For 12 crystals of space group R3m, the volume per atom and band gap were calculated with r2SCAN, using the unnamed code. The results are gathered in the table below.

| crystal | volume per atom (Å³) | band gap (eV) |
|---|---|---|
| NiS | 13.602 | 0.00 |
| Cu3AgGe4P4S4 | 19.424 | 0.00 |
| CuAgSn | 18.347 | 0.00 |
| LaY | 35.143 | 0.00 |
| TiWBC | 10.630 | 0.00 |
| Sn4PbTe2S3 | 28.270 | 0.17 |
| SnPbTeS | 29.765 | 0.52 |
| ScAgSeS | 20.668 | 1.43 |
| GaN | 11.372 | 2.24 |
| SrTiO3 | 11.966 | 2.41 |
| MgZn3SeS3 | 21.104 | 2.62 |
| AlN | 10.423 | 4.47 |

For these crystals the volume per atom does not follow the band gap in any clear way. Among the crystals, 3 contain tin. Their mean volume per atom is 25.461 Å³, against 17.148 Å³ for the other crystals. The volume per atom of LaY, 35.143 Å³, is the largest in the table, while that of AlN, 10.423 Å³, is the smallest.